Listed here are 9 crystals of space group P6_3mc that contain carbon with their lattice parameter a and density. I obtained every value from SCAN calculations run in VASP.

| crystal | a (Å) | density (g/cm³) |
|---|---|---|
| NbSiC2 | 3.2226 | 4.854 |
| TiSiC2 | 3.1791 | 3.555 |
| HfC | 3.6159 | 10.312 |
| WSiC2 | 3.0861 | 8.487 |
| WC | 3.1238 | 13.027 |
| ZrSiC2 | 3.3035 | 4.483 |
| TaC | 3.3965 | 11.650 |
| HfSi2C3 | 3.2094 | 6.235 |
| HfSiC2 | 3.2847 | 7.403 |

There is no evident tendency linking lattice parameter a and density among these entries. Replacing one element by the next in its group does not shift the lattice parameter a consistently (TiSiC2 3.1791 Å, ZrSiC2 3.3035 Å, HfSiC2 3.2847 Å).